### Density and lattice parameter a of crystals with the rock-salt structure

I calculated the density and lattice parameter a of 11 crystals with the rock-salt structure with PBE in VASP, and the results are in the table below. The mean atomic mass is given by the formula alone, so it is not a calculated result.

```
crystal  density (g/cm³)  a (Å)  mean atomic mass (u)
TiB                 4.18   4.53                  29.3
BeMo                7.10   4.62                  52.5
CdO                 7.80   4.78                  64.2
SnS                 5.02   5.84                  75.4
HfH                12.78   4.54                  89.7
TaBe               11.38   4.80                  95.0
TmS                 7.70   5.58                 100.5
AsI                 5.73   6.16                 100.9
MgW                 9.24   5.31                 104.1
NdNb                9.09   5.58                 118.6
BiP                 7.97   5.85                 120.0
```

AsI has the largest lattice parameter a in the table, 6.16 Å, and TiB the smallest, 4.53 Å. Crystals with a larger lattice parameter a mostly have a higher mean atomic mass as well. Compare SnS and MgW: the lattice parameter a is larger for SnS (5.84 Å, against 5.31 Å), but the mean atomic mass is lower (75.4 u, against 104.1 u). SnS and BiP have nearly the same lattice parameter a (5.84 Å and 5.85 Å), but clearly different mean atomic masses: 75.4 u against 120.0 u.